Table of density and volume per atom: crystals of space group P6_3/mmc

Listed below are 21 crystals of space group P6_3/mmc together with their density and volume per atom. The values come from r2SCAN calculations performed in VASP. The mean atomic mass column follows from the formula of each crystal and is included for reference.

```
crystal	mean atomic mass (u)	density (g/cm³)	volume per atom (Å³)
NaB	16.90	1.87	15.0
Mg3Al	24.97	2.03	20.5
SnO2	50.24	2.90	28.8
CsMgCl3	52.71	3.09	28.4
LiBeAs	30.29	3.21	15.6
NaBeSb	51.25	3.68	23.1
SnCN2	39.68	4.01	16.4
CsVI3	112.91	4.62	40.6
YFeO3	38.55	5.06	12.6
MgZn2	51.69	5.36	16.0
SiGe2	57.78	5.50	17.4
V2GaC	45.90	6.46	11.8
Zr2TeN2	67.61	6.70	16.8
InSiPb	116.70	7.84	24.7
Hf2Ti2AlN3	65.21	8.68	12.5
InCu2	80.64	8.98	14.9
CoNi3	58.75	9.21	10.6
V3Pb	90.01	9.29	16.1
ScAuSn	120.21	9.62	20.8
Hf4SiC3	97.26	11.57	14.0
TiRe2	140.10	14.44	16.1
```

There is a general tendency for the density to increase along with the mean atomic mass, with some departures from it. The trend does not hold for CsVI3 and CoNi3. Although the mean atomic mass of CsVI3 is higher (112.91 u compared with 58.75 u), its density of 4.62 g/cm³ is lower than the 9.21 g/cm³ of CoNi3. The lower density of CsVI3 compared with CoNi3, despite its heavier atoms, follows from the volume per atom: 40.6 Å³ for CsVI3 against 10.6 Å³ for CoNi3. As density equals mean atomic mass over volume per atom, this fully explains the result. Another exception concerns CsMgCl3 and YFeO3. Although the mean atomic mass of CsMgCl3 (52.71 u) is higher than that of YFeO3 (38.55 u), the density of CsMgCl3 (3.09 g/cm³) is lower than that of YFeO3 (5.06 g/cm³). Although the atoms of CsMgCl3 are heavier, CsMgCl3 is the less dense of the two because they take up more room, with a volume per atom of 28.4 Å³ against 12.6 Å³ for YFeO3. Density is the mean atomic mass divided by the volume per atom, so the larger volume accounts for the difference.